The table below gives the density of states near the Fermi level and defect formation energy for 15 point defects in crystals that contain silicon. All values were obtained from PBE calculations carried out in the unnamed code.

```
crystal     crystal structure                                                      defect  DOS within 0.4 eV of the Fermi level (states/eV per atom)  defect formation energy (eV)
Si3GeSn2C4               P3m1           Ge-on-C antisite (next to 1 Si), cell of 40 atoms                                                        0.1                         2.877
W2MoSi6                  Fmmm   Si vacancy (next to 1 Mo, 5 Si and 4 W), cell of 26 atoms                                                        0.4                         2.694
Si3Ge2C                    Cm                           Ge interstitial, cell of 37 atoms                                                        0.1                         2.404
ZrTiSi4                  F222  Si vacancy (next to 9 Si, 2 Ti and 3 Zr), cell of 35 atoms                                                        0.4                         2.352
ScNbSi2                Pmc2_1  Si vacancy (next to 4 Nb, 3 Sc and 2 Si), cell of 31 atoms                                                        0.4                         2.326
Si2Ge3Sn3                P3m1                           Si interstitial, cell of 33 atoms                                                        0.2                         2.295
CoSi2                fluorite                                Si vacancy, cell of 47 atoms                                                        0.4                         2.226
WMoSi2Ge2                  Cm   Si vacancy (next to 5 Ge, 3 Mo and 2 W), cell of 35 atoms                                                        0.3                         1.849
Ni3PtSi4                   Pm                  Ni vacancy (site 2 of 3), cell of 31 atoms                                                        0.3                         1.785
Ni2Si            antifluorite                                Si vacancy, cell of 23 atoms                                                        0.4                         1.427
Si13C3                     Pm                 Si vacancy (site 4 of 13), cell of 31 atoms                                                        0.2                         1.192
NiPd2PtSi4                 Pm                  Si vacancy (site 3 of 4), cell of 31 atoms                                                        0.3                         1.108
CoPtSiGe                   Pm           Ge-on-Si antisite (site 1 of 2), cell of 32 atoms                                                        0.3                         0.420
Si2GeC                 Pmn2_1                          Si-on-C antisite, cell of 32 atoms                                                        0.2                         0.331
TiSi                     Pnma                            H interstitial, cell of 33 atoms                                                        0.4                         0.219
```

Across the crystals listed, the density of states near the Fermi level gives no reliable indication of the defect formation energy.

Only neutral defects are considered here, and the energies assume that atoms are exchanged with the pure elements.